A table of band gap, ionisation energy and electron affinity for films with (010) faces

Every value in the table below is a calculated one: VASP was used with r2SCAN+D3(BJ) to obtain the band gap, ionisation energy and electron affinity of 6 films with (010) faces. The structures themselves come from an earlier relaxation with PBEsol, not from the method used for the properties.

| crystal | crystal structure | film | band gap (eV) | ionisation energy (eV) | electron affinity (eV) |
|---|---|---|---|---|---|
| ZnBi(010) | Pbca | 7.9 Å | 0.3 | 4.410 | 4.13 |
| SrCl2(010) | Pnnm | 16.6 Å | 5.8 | 7.881 | 2.12 |
| Al2InAsP2(010) | Imm2 | 12.0 Å | 1.1 | 5.461 | 4.40 |
| Hg2TeSe(010) | Pmc2_1 | 7.7 Å | 0.6 | 5.082 | 4.44 |
| CaH2(010) | Pnma | 7.1 Å | 3.6 | 4.576 | 0.97 |
| GaInAs2(010) | Cm | 4.1 Å | 1.8 | 5.362 | 3.54 |

At one end of the range is Hg2TeSe(010), whose electron affinity is largest in the table at 4.44 eV, and at the other end is CaH2(010), whose electron affinity is smallest, at 0.97 eV. A larger band gap and a smaller electron affinity tend to go together in these crystals, even if not every crystal fits the pattern. Not every pair follows this pattern. Compare SrCl2(010) and CaH2(010): SrCl2(010) has the larger band gap, 5.8 eV to 3.6 eV, and still its electron affinity, 2.12 eV, is larger than the 0.97 eV of CaH2(010).